**Calculated distance to the site's neighbours and change in volume per atom for point defects in crystals that contain arsenic**

This table collects calculated values for 11 point defects in crystals that contain arsenic. The properties shown are distance to the site's neighbours and change in volume per atom, and every value comes from GFN1-xTB calculations in tblite.

| crystal | crystal structure | defect | mean distance to neighbours (Å) | change in volume (%) |
|---|---|---|---|---|
| Al5GaAs6 | Cm | 20% Pb | 2.7981 | 6.47 |
| Al2GaAs2P | I-4m2 | 25% Se | 2.5720 | 5.29 |
| GaAlAs2 | Cm | 25% Se, −0.8% biaxial strain in the (100) plane | 2.5882 | 3.74 |
| Al2Ga3As2P3 | Cm | 16.7% Hg | 2.6710 | 1.75 |
| Al5In2As4P3 | R3m | Te-doped, cell of 42 atoms | 2.6390 | 1.28 |
| Ga3As2P | P3m1 | 5.56% Bi, +0.5% biaxial strain in the (0001) plane | 2.6345 | 1.07 |
| Al2In3AsP4 | Cm | Hg-doped, cell of 30 atoms | 2.6139 | -0.25 |
| GaAs | Pa-3 | Be-doped, cell of 64 atoms | 2.3619 | -1.49 |
| BAs | I-4m2 | 25% C, −0.8% biaxial strain in the (001) plane | 2.0655 | -1.53 |
| Ga4InAs5 | I-4 | 8.33% Be | 2.3035 | -2.75 |
| Al2Ga2As3P | P-4m2 | C-doped, cell of 32 atoms | 2.0734 | -2.89 |

In this table, a larger change in volume per atom mostly comes with a larger distance to the site's neighbours. We should read this as a tendency, since not every pair of crystals follows it. Al2GaAs2P with 25% Se does not follow this pattern. Its change in volume per atom of 5.29 % is larger than the 1.28 % of Te-doped Al5In2As4P3, yet its distance to the site's neighbours, 2.5720 Å, is smaller than that of Te-doped Al5In2As4P3 (2.6390 Å). The 7 crystals that contain aluminium have a mean change in volume per atom of 2.20 %, while the rest have a mean of -1.18 %.